### Change in volume per atom, substitution energy and distance to the site's neighbours of point defects in crystals that contain nitrogen

The table below lists the change in volume per atom, substitution energy and distance to the site's neighbours of 9 point defects in crystals that contain nitrogen, all calculated with PBEsol in the unnamed code.

```json
[
  {"crystal": "Hf2TiN3", "crystal structure": "P2_1/m", "defect": "O-doped, cell of 24 atoms", "change in volume (%)": 0.128, "substitution energy (eV)": -1.07, "mean distance to neighbours (Å)": 2.2863},
  {"crystal": "MoN", "crystal structure": "P6_3mc", "defect": "Cr-doped, cell of 32 atoms", "change in volume (%)": -1.074, "substitution energy (eV)": 0.08, "mean distance to neighbours (Å)": 2.1046},
  {"crystal": "Zr4HfN4", "crystal structure": "I4/m", "defect": "Ta-doped, cell of 36 atoms", "change in volume (%)": -0.699, "substitution energy (eV)": 0.76, "mean distance to neighbours (Å)": 2.2073},
  {"crystal": "Zr3SiGe2N8", "crystal structure": "Imm2", "defect": "Nb-doped, cell of 28 atoms", "change in volume (%)": -0.837, "substitution energy (eV)": 1.37, "mean distance to neighbours (Å)": 2.1309},
  {"crystal": "HfN", "crystal structure": "NiAs type", "defect": "C-doped, cell of 48 atoms", "change in volume (%)": 0.326, "substitution energy (eV)": 1.92, "mean distance to neighbours (Å)": 2.2491},
  {"crystal": "Hf3TiN4", "crystal structure": "C2/m", "defect": "B-doped, cell of 48 atoms", "change in volume (%)": 0.756, "substitution energy (eV)": 2.39, "mean distance to neighbours (Å)": 2.2152},
  {"crystal": "TiN", "crystal structure": "rock salt", "defect": "La-doped, cell of 54 atoms", "change in volume (%)": 3.315, "substitution energy (eV)": 4.68, "mean distance to neighbours (Å)": 2.3223},
  {"crystal": "VMoN2", "crystal structure": "P-6m2", "defect": "Sb-doped, cell of 36 atoms", "change in volume (%)": 3.426, "substitution energy (eV)": 6.90, "mean distance to neighbours (Å)": 2.2469},
  {"crystal": "AlN", "crystal structure": "wurtzite", "defect": "Ge-doped, cell of 48 atoms", "change in volume (%)": 3.714, "substitution energy (eV)": 8.19, "mean distance to neighbours (Å)": 2.2811}
]
```

Of all entries, O-doped Hf2TiN3 has the lowest substitution energy at -1.07 eV, whereas Ge-doped AlN reaches 8.19 eV, the highest substitution energy listed. There is a general tendency for the substitution energy to be higher where the change in volume per atom is larger. An exception is O-doped Hf2TiN3: its change in volume per atom (0.128 %) is larger than that of Nb-doped Zr3SiGe2N8 (-0.837 %), yet its substitution energy, -1.07 eV, is lower than that of Nb-doped Zr3SiGe2N8 (1.37 eV). The 4 crystals that contain hafnium have a mean substitution energy of 1.00 eV, compared with 4.24 eV for the rest. For each defect, the energy refers to a neutral defect and to atoms exchanged with the pure elements.